Shear modulus, longitudinal speed of sound, bulk modulus and transverse speed of sound of crystals that contain iron

Here we report the shear modulus, longitudinal speed of sound, bulk modulus and transverse speed of sound for 16 crystals that contain iron, all calculated with MACE-MPA-0 using MACE 0.3.16.

\begin{tabular}{lrrrr}
\hline
crystal & shear modulus (GPa) & longitudinal speed of sound (km/s) & bulk modulus (GPa) & transverse speed of sound (km/s) \\
\hline
FeCo2Mo3B3 (Amm2) & 125 & 7.31 & 311.72 & 3.74 \\
TiFe3B4 (Pm) & 139 & 7.99 & 220.74 & 4.68 \\
AlFe3C (Pm-3m) & 118 & 7.56 & 215.13 & 4.26 \\
AlGaFe2Co4 (P4/mmm) & 97 & 6.62 & 214.29 & 3.52 \\
Fe3Co2Ni7 (Pmm2) & 97 & 6.18 & 199.83 & 3.35 \\
Fe3As (Pm-3n) & 56 & 5.68 & 192.61 & 2.61 \\
Fe2NiPt (Pmmm) & 78 & 4.99 & 188.87 & 2.58 \\
Mn2FeCo5 (I4/mmm) & 73 & 5.74 & 173.97 & 2.98 \\
FeCo4 (I4/mmm) & 71 & 5.44 & 160.60 & 2.87 \\
Fe2CoNi (Cmmm) & 56 & 5.23 & 152.26 & 2.60 \\
Sr2FeBiO6 (Fm-3m) & 69 & 6.09 & 145.88 & 3.28 \\
FeSeS (Pmn2\_1) & 94 & 6.49 & 136.77 & 3.89 \\
AlGaFe2 (P4/mmm) & 62 & 5.39 & 125.89 & 2.93 \\
FeNiSb (P-62m) & 22 & 4.09 & 113.54 & 1.62 \\
Mn3Fe5 (Im-3m) & 82 & 5.14 & 107.70 & 3.16 \\
MgFeS2O8 (C2/m) & 37 & 6.02 & 63.63 & 3.45 \\
\hline
\end{tabular}

TiFe3B4 has the highest longitudinal speed of sound in the table, at 7.99 km/s, and FeNiSb has the lowest, at 4.09 km/s. The transverse speed of sound and the longitudinal speed of sound tend to rise together: a higher transverse speed of sound usually comes with a higher longitudinal speed of sound.

Compare Mn3Fe5 with Fe3As: Mn3Fe5 has a higher transverse speed of sound (3.16 km/s against 2.61 km/s), and still its longitudinal speed of sound is lower (5.14 km/s against 5.68 km/s). The 4 crystals that contain nickel have a mean longitudinal speed of sound of 5.12 km/s. The others average 6.29 km/s.

These results describe crystals that may or may not be made in practice, and some of them exist only on paper.